Table of minimum optical phonon frequency, mean nearest-neighbour distance and formation energy for crystals of space group I-42d

Listed below are 9 crystals of space group I-42d with their minimum optical phonon frequency, mean nearest-neighbour distance and formation energy. These are calculated values, obtained with PBE in VASP.

```json
[
  {"crystal": "ZnBeO2", "min. optical phonon at Γ (cm⁻¹)": 166, "mean nearest-neighbour distance (Å)": 1.76, "formation energy (eV/atom)": -2.0518},
  {"crystal": "MgSiP2", "min. optical phonon at Γ (cm⁻¹)": 122, "mean nearest-neighbour distance (Å)": 2.34, "formation energy (eV/atom)": -0.4400},
  {"crystal": "MgGeP2", "min. optical phonon at Γ (cm⁻¹)": 106, "mean nearest-neighbour distance (Å)": 2.40, "formation energy (eV/atom)": -0.3259},
  {"crystal": "ZnBeSe2", "min. optical phonon at Γ (cm⁻¹)": 85, "mean nearest-neighbour distance (Å)": 2.31, "formation energy (eV/atom)": -0.7388},
  {"crystal": "MgSnP2", "min. optical phonon at Γ (cm⁻¹)": 85, "mean nearest-neighbour distance (Å)": 2.55, "formation energy (eV/atom)": -0.3286},
  {"crystal": "SiGe2Sn", "min. optical phonon at Γ (cm⁻¹)": 64, "mean nearest-neighbour distance (Å)": 2.50, "formation energy (eV/atom)": 0.0430},
  {"crystal": "InCuTe2", "min. optical phonon at Γ (cm⁻¹)": 50, "mean nearest-neighbour distance (Å)": 2.67, "formation energy (eV/atom)": -0.2773},
  {"crystal": "AlAgS2", "min. optical phonon at Γ (cm⁻¹)": 37, "mean nearest-neighbour distance (Å)": 2.35, "formation energy (eV/atom)": -0.7636},
  {"crystal": "GaAgTe2", "min. optical phonon at Γ (cm⁻¹)": 30, "mean nearest-neighbour distance (Å)": 2.71, "formation energy (eV/atom)": -0.2876}
]
```

In the table, ZnBeO2 has the highest minimum optical phonon frequency and GaAgTe2 the lowest minimum optical phonon frequency, with values of 166 cm⁻¹ and 30 cm⁻¹ respectively. The mean nearest-neighbour distance and the minimum optical phonon frequency tend to move in opposite directions: crystals with a larger mean nearest-neighbour distance mostly show a lower minimum optical phonon frequency.

For MgSnP2 and AlAgS2 the tendency is reversed. The mean nearest-neighbour distance is 2.55 Å for MgSnP2 and 2.35 Å for AlAgS2, while the minimum optical phonon frequency is 85 cm⁻¹ and 37 cm⁻¹, so that the minimum optical phonon frequency of MgSnP2 is higher despite its larger mean nearest-neighbour distance. The minimum optical phonon frequency decreases steadily down the group in the series MgSiP2 122 cm⁻¹, MgGeP2 106 cm⁻¹, MgSnP2 85 cm⁻¹.